# Calculated distance to the site's neighbours, change in volume per atom and density of states near the Fermi level of point defects in crystals that contain titanium

This table reports calculated distance to the site's neighbours, change in volume per atom and density of states near the Fermi level for 6 point defects in crystals that contain titanium. The calculations were made with rev-vdW-DF2 in VASP 6.6.1.

```json
[
  {"crystal": "TiWMoS6", "crystal structure": "P3m1", "defect": "4.17% As", "mean distance to neighbours (Å)": 2.553, "change in volume (%)": -0.409, "DOS within 0.4 eV of the Fermi level (states/eV per atom)": 0.31},
  {"crystal": "TiMo3S8", "crystal structure": "P-6m2", "defect": "8.33% Nb", "mean distance to neighbours (Å)": 2.447, "change in volume (%)": 0.236, "DOS within 0.4 eV of the Fermi level (states/eV per atom)": 0.23},
  {"crystal": "TiTaTe4", "crystal structure": "P-3m1", "defect": "Hf-doped, cell of 24 atoms", "mean distance to neighbours (Å)": 2.835, "change in volume (%)": 1.624, "DOS within 0.4 eV of the Fermi level (states/eV per atom)": 0.55},
  {"crystal": "TiWSe4", "crystal structure": "P-6m2", "defect": "Sc-doped, cell of 24 atoms", "mean distance to neighbours (Å)": 2.650, "change in volume (%)": 2.272, "DOS within 0.4 eV of the Fermi level (states/eV per atom)": 0.53},
  {"crystal": "Ti", "crystal structure": "P6/mmm", "defect": "11.1% Sc", "mean distance to neighbours (Å)": 2.902, "change in volume (%)": 3.316, "DOS within 0.4 eV of the Fermi level (states/eV per atom)": 1.20},
  {"crystal": "TiBrO", "crystal structure": "Pmmn", "defect": "25% Te", "mean distance to neighbours (Å)": 2.620, "change in volume (%)": 5.742, "DOS within 0.4 eV of the Fermi level (states/eV per atom)": 0.65}
]
```

The density of states near the Fermi level is highest for Ti with 11.1% Sc and lowest for TiMo3S8 with 8.33% Nb, with values of 1.20 states/eV per atom and 0.23 states/eV per atom. As a tendency, the density of states near the Fermi level and the distance to the site's neighbours rise together: the crystals whose density of states near the Fermi level is higher are mostly those whose distance to the site's neighbours is larger. Compared with Hf-doped TiTaTe4, TiBrO with 25% Te has a higher density of states near the Fermi level, 0.65 states/eV per atom against 0.55 states/eV per atom. Its distance to the site's neighbours, however, is smaller: 2.620 Å for TiBrO with 25% Te and 2.835 Å for Hf-doped TiTaTe4.